## Table of maximum atomic spin moment, formation energy and volume per atom for crystals that contain mercury

The table lists maximum atomic spin moment, formation energy and volume per atom for 9 crystals that contain mercury. All values were calculated with PBE+U in VASP.

\begin{tabular}{lrrr}
\hline
crystal & max. spin moment of an atom (μB) & formation energy (eV/atom) & volume per atom (Å³) \\
\hline
Eu2MgHg2 (P4/mbm) & 6.81 & -0.398 & 31.1 \\
Na4CrHgO5 (Cmcm) & 2.09 & -1.586 & 14.3 \\
Mn4CoHgO8 (F-43m) & 4.08 & -1.650 & 12.1 \\
VCoHgO4 (Cmcm) & 2.74 & -1.501 & 13.0 \\
MnHg4B2O6 (Pnnm) & 4.62 & -1.476 & 16.2 \\
VAg5HgO6 (P-31c) & 0.00 & -0.843 & 14.3 \\
V2Ag2HgO7 (P-42\_1m) & 0.00 & -1.479 & 17.4 \\
VHgF4 (I4\_1md) & 1.94 & -2.374 & 16.1 \\
Nb2Fe2Hg2O9 (P-3c1) & 4.28 & -1.964 & 14.1 \\
\hline
\end{tabular}

Knowing the formation energy of a crystal here says little about its maximum atomic spin moment. Of these crystals, 4 contain vanadium. Their mean maximum atomic spin moment is 1.17 μB, against 4.38 μB for the others.